For this table I ran CP2K 2026.2 with LDA on 15 crystals of four elements and took their maximum atomic spin moments from the output. The structures themselves come from an earlier relaxation with PBEsol. Keep in mind that the mean atomic mass is not a computed result. It is fixed by the composition.

| crystal | structure | max. spin moment of an atom (μB) | mean atomic mass (u) |
|---|---|---|---|
| Cr2Hg4As3I3 | Pm | 4.25 | 125.98 |
| MnGaFeAs | P2_1 | 2.11 | 63.86 |
| TiCo6SiGe5 | P6mm | 0.00 | 60.98 |
| Fe6Si3GeSn2 | P-6m2 | 1.16 | 60.78 |
| In2Co3Ni3C2 | P-4m2 | 0.23 | 60.65 |
| Mn3GaCo3Ge | P4mm | 2.56 | 60.50 |
| Co5Ni2Si2Ge2 | P3m1 | 0.26 | 55.77 |
| Ti3Co3SiGe2 | P-62m | 0.00 | 54.86 |
| MgMn6InC2 | Fm-3m | 2.26 | 49.28 |
| Cr3Fe3Ni2O2 | P-4m2 | 0.00 | 47.29 |
| ScMn2BiO6 | R3 | 4.20 | 45.98 |
| Ni3Ag2SbO8 | R-3m | 0.74 | 45.83 |
| CrCuSn2O6 | R3 | 0.00 | 44.90 |
| CrSbAsO6 | P312 | 0.00 | 38.30 |
| ZnCoSiO4 | Imma | 2.57 | 30.91 |

In this table, maximum atomic spin moment does not follow mean atomic mass in any consistent direction. TiCo6SiGe5 and Mn3GaCo3Ge have nearly the same mean atomic mass (60.98 u and 60.50 u), but their maximum atomic spin moments differ clearly: 0.00 μB and 2.56 μB. For the 4 crystals that contain manganese I get a mean maximum atomic spin moment of 2.78 μB, against 0.84 μB for all the others.